The table below lists the mean nearest-neighbour distance, formation energy and band gap of 8 crystals of space group F-43m, all calculated with AM05 in SIESTA 5.4.2.

```
crystal     mean nearest-neighbour distance (Å)  formation energy (eV/atom)  band gap (eV)
Li2AgBi                                   2.935                      -0.352            0.0
Li2AuBi                                   2.918                      -0.413            0.0
KCaZrTaO6                                 2.161                      -3.088            2.6
BaSrTiNbO6                                2.160                      -3.155            0.0
SrMgHfTiO6                                2.118                      -2.987            1.7
CsLiWO4                                   2.042                      -2.349            4.8
CsLiMoO4                                  2.035                      -2.285            4.3
CsLiCrO4                                  1.927                      -2.215            2.9
```

Take CsLiCrO4 2.9 eV, CsLiMoO4 4.3 eV, CsLiWO4 4.8 eV. Only one element is replaced each time, by the next one down the same group, and the band gap goes up at each step. The band gap and the mean nearest-neighbour distance mostly move in opposite directions here, with a larger band gap usually meaning a smaller mean nearest-neighbour distance. An example that does not fit is CsLiWO4, whose band gap of 4.8 eV is larger than the 2.9 eV of CsLiCrO4, while its mean nearest-neighbour distance, at 2.042 Å, is larger than the 1.927 Å of CsLiCrO4. Averaged over the 3 crystals that contain caesium, the band gap is 4.0 eV. For the remaining crystals the mean is 0.9 eV. Expect AM05 band gaps to be smaller than what is measured, as is usually the case. These calculations say nothing about whether every one of these crystals can be synthesised, and some exist only on paper.